**Crystals that contain oxygen: density and volume per atom**

For 6 crystals that contain oxygen we ran SevenNet-l3i5 calculations in SevenNet. The table shows the resulting density and volume per atom.

```
crystal    structure  density (g/cm³)  volume per atom (Å³)
ThO2        I4_1/amd             7.30                20.024
TiSi3O8         Fmm2             1.83                19.651
SrMoO4        I4_1/a             4.48                15.298
LaLuY2O6        P3m1             6.84                14.275
Zn4CdSnO6         Cm             5.79                14.075
Zn3AlInO6        R3m             5.48                11.949
```

ThO2 comes out on top in volume per atom, at 20.024 Å³, while Zn3AlInO6 sits at the bottom with 11.949 Å³. In this table there is no clear relation between volume per atom and density. Density is the mean atomic mass divided by the volume per atom. With the mass in u and the volume in Å³, multiplying by 1.6605 gives the density in g/cm³.